Calculated formation energy, volume per atom and density of crystals of space group Pmmm

Here we give the formation energy, volume per atom and density of 11 crystals of space group Pmmm. The values come from r2SCAN calculations in VASP.

| crystal | formation energy (eV/atom) | volume per atom (Å³) | density (g/cm³) |
|---|---|---|---|
| RhIr | −0.013 | 14.028 | 17.467 |
| NiCuPdSb | −0.117 | 14.430 | 10.081 |
| Hf2TiWO8 | −3.217 | 11.776 | 8.422 |
| CsKNa2Au4 | −0.284 | 27.420 | 7.614 |
| Al6Cu5Rh | −0.382 | 12.956 | 6.222 |
| Sn4TeSe2S | −0.347 | 27.555 | 5.969 |
| Zr3TiO8 | −3.558 | 10.574 | 5.883 |
| BaSrZrTiO6 | −3.535 | 13.468 | 5.672 |
| TaNbAl12Mo2 | −0.370 | 15.266 | 5.368 |
| ZrHfTi6O16 | −3.455 | 10.993 | 5.116 |
| Mg2Cd2TeS3 | −0.974 | 21.334 | 4.838 |

As a rule, the volume per atom is larger where the formation energy is higher. The rule does not always hold. Among the departures from this tendency is RhIr. Its formation energy of −0.013 eV/atom exceeds the −0.347 eV/atom of Sn4TeSe2S, whereas its volume per atom (14.028 Å³) is smaller than the 27.555 Å³ found for Sn4TeSe2S. The volume per atom is largest for Sn4TeSe2S (27.555 Å³) and smallest for Zr3TiO8 (10.574 Å³). The mean volume per atom is 11.703 Å³ for the 4 crystals that contain oxygen, and 18.998 Å³ for the rest.